The table lists the distance to the site's neighbours and change in volume per atom of 13 point defects in crystals that contain silver. All values were calculated with r2SCAN in the unnamed code.

```
crystal,crystal structure,defect,mean distance to neighbours (Å),change in volume (%)
CsAgF3,I4/mcm,"Rb-doped, cell of 30 atoms",3.09,-1.1
Ag5HgSn2,Pm,"In-doped, cell of 32 atoms",3.01,-0.4
YMgAg,P-62m,"Cu-doped, cell of 27 atoms",2.99,-1.0
AlAgTe2,I-42d,10% Sn,2.92,1.7
CuAgHgSiSe4,I-4,"Bi-doped, cell of 32 atoms",2.87,1.8
AgPt3,Cu3Au type,8.33% Ga,2.79,-0.3
Mg4Ag3Au,Im-3m,"Cu-doped, cell of 32 atoms",2.76,-1.3
BaMgAgGe2,I-4m2,"Si-doped, cell of 25 atoms",2.66,-0.5
AgI,zinc blende,"Co-doped, cell of 32 atoms",2.63,-1.3
Ag2F,CdI2 type,25% H,2.43,-0.9
Ag2O3,Fdd2,12.5% In,2.15,0.7
InAgO2,R-3m,"Zn-doped, cell of 28 atoms",2.13,-2.5
AlAgO2,P6_3/mmc,25% As,2.12,6.1
```

Within this set, the change in volume per atom does not follow the distance to the site's neighbours in any evident way. Of the crystals listed, 3 contain oxygen. These have a mean distance to the site's neighbours of 2.13 Å, compared with 2.81 Å for the remainder.